Using UPET with PET-OMat-S, we calculated the elastic constant C12, elastic constant C13 and mean nearest-neighbour distance for 13 crystals of space group P6_3/mmc. The table shows what came out.

| crystal | C12 (GPa) | C13 (GPa) | mean nearest-neighbour distance (Å) |
|---|---|---|---|
| Na3Bi | 12.3 | 4.7 | 3.2083 |
| Na3Sb | 13.7 | 3.9 | 3.1402 |
| Na3As | 16.1 | 5.6 | 2.9662 |
| BaZrS3 | 31.0 | 13.2 | 2.7471 |
| TiAlAg | 77.5 | 62.0 | 2.6884 |
| NaNbS2 | 59.8 | 38.0 | 2.5963 |
| Nb2Al3Ni | 62.0 | 91.5 | 2.5801 |
| YTi2N | 76.8 | 36.9 | 2.3670 |
| YIn3C3 | 78.0 | 50.6 | 2.3353 |
| Zr2TaC2 | 77.5 | 74.9 | 2.2575 |
| ZrWN2 | 170.7 | 179.9 | 2.2366 |
| TaMoN2 | 218.2 | 180.3 | 2.2011 |
| AlMoN2 | 124.3 | 127.3 | 2.1008 |

On the whole, the mean nearest-neighbour distance goes down as the elastic constant C12 goes up: where the elastic constant C12 is higher, the mean nearest-neighbour distance tends to be smaller. TiAlAg and Nb2Al3Ni go against this. Although TiAlAg has the higher elastic constant C12 of the two, 77.5 GPa against 62.0 GPa, its mean nearest-neighbour distance is larger, 2.6884 Å against 2.5801 Å. The elastic constant C12 spans from 12.3 GPa for Na3Bi to 218.2 GPa for TaMoN2. Replacing one element by heavier members of its group, Na3As 16.1 GPa, Na3Sb 13.7 GPa, Na3Bi 12.3 GPa, lowers the elastic constant C12 each time. If we split the table, the 4 crystals that contain nitrogen come to a mean elastic constant C12 of 147.5 GPa, compared with 47.5 GPa for the others.